Table of mean nearest-neighbour distance, density and formation energy for crystals of three elements

We calculated the mean nearest-neighbour distance, density and formation energy of 10 crystals of three elements with optB88-vdW. The calculations were run in SIESTA. The results are in the table. The column with the mean atomic mass needs no calculation. The formula is enough to find it.

| crystal | mean nearest-neighbour distance (Å) | density (g/cm³) | mean atomic mass (u) | formation energy (eV/atom) |
|---|---|---|---|---|
| CdSnS2 (P-6m2) | 2.6014 | 3.9 | 74 | -0.46 |
| Zn3CdO4 (Pm-3m) | 2.2226 | 7.0 | 47 | -1.60 |
| In6AsP5 (Cm) | 2.6026 | 4.6 | 77 | -0.22 |
| GaIn3P4 (Pm-3m) | 2.7644 | 5.3 | 67 | 0.01 |
| MgGeO3 (C2/c) | 1.8316 | 3.9 | 29 | -2.36 |
| ZrHfCl8 (P2) | 2.3948 | 3.4 | 55 | -2.21 |
| ZrTi2C3 (I4/mmm) | 2.1592 | 5.4 | 37 | -0.98 |
| Ti2AlCu (Pmmm) | 2.5920 | 5.1 | 47 | -0.24 |
| NbVSi2 (Pmmm) | 2.5679 | 5.6 | 50 | -0.20 |
| ZrW4N5 (I4/m) | 2.1208 | 13.5 | 90 | -0.65 |

The mean nearest-neighbour distance and the formation energy tend to rise together. A crystal with a larger mean nearest-neighbour distance usually has a higher formation energy too. Compare ZrHfCl8 with ZrW4N5. The mean nearest-neighbour distance is larger for ZrHfCl8 (2.3948 Å) than for ZrW4N5 (2.1208 Å). But the formation energy of ZrHfCl8 (-2.21 eV/atom) is lower than that of ZrW4N5 (-0.65 eV/atom). The highest formation energy belongs to GaIn3P4, with 0.01 eV/atom. The lowest formation energy belongs to MgGeO3, with -2.36 eV/atom.